**Computed volume per atom, band gap and density for crystals with the cubic perovskite structure that contain fluorine**

The table lists volume per atom, band gap and density for 7 crystals with the cubic perovskite structure that contain fluorine, calculated with WC in SIESTA 5.4.2.

```
crystal  volume per atom (Å³)  band gap (eV)  density (g/cm³)
MgHgF3                  12.64          0.000             7.41
KMgF3                   12.94          7.004             3.09
CsCdF3                  17.42          3.298             5.76
CsCaF3                  17.84          7.208             4.28
CsHgF3                  18.61          0.913             6.97
CsSnF3                  20.68          1.350             4.96
CsPbF3                  22.66          2.757             5.82
```

Within these crystals, band gap says little about volume per atom. Volume per atom ranges from 12.64 Å³ for MgHgF3 to 22.66 Å³ for CsPbF3.